# Computed values: band gap, birefringence and electronic permittivity of crystals of two elements

Below you will find 8 crystals of two elements. Their band gap, birefringence and electronic permittivity were calculated with r2SCAN, and the unnamed code was the program used. As a preparation step, all crystal structures were relaxed with PBEsol. Unlike the other columns, the mean atomic mass comes from the formula alone, not from the calculations.

```
crystal           mean atomic mass (u)  band gap (eV)  birefringence, extraordinary less ordinary index  electronic relative permittivity
AgCl (rock salt)                 71.66            1.5                                            0.0000                              4.69
Si3N4 (I-43d)                    20.04            4.7                                            0.0000                              4.39
CaF2 (rutile)                    26.02            7.6                                            0.0315                              2.03
CaF2 (fluorite)                  26.02            8.1                                            0.0000                              2.20
Ge3N4 (I-43d)                    39.13            2.4                                            0.0000                              5.35
Al2O3 (R-3)                      20.39            6.8                                           -0.0378                              2.97
BN (wurtzite)                    12.41            5.7                                            0.0354                              4.46
SrTe (rock salt)                107.61            2.1                                            0.0000                              5.45
```

As a general pattern, the band gap tends to be smaller where the electronic permittivity is higher. Some crystals may not follow it. Not every pair follows it. Compare CaF2 (fluorite) and CaF2 (rutile): the electronic permittivity of CaF2 (fluorite) is 2.20, that of CaF2 (rutile) is 2.03, but for the band gap we find 8.1 eV for CaF2 (fluorite) and 7.6 eV for CaF2 (rutile), so the band gap of CaF2 (fluorite) is larger. Splitting the table into two groups helps. Those that contain nitrogen, 3 crystals in all, average 4.73 in electronic permittivity, compared with 3.47 for the rest.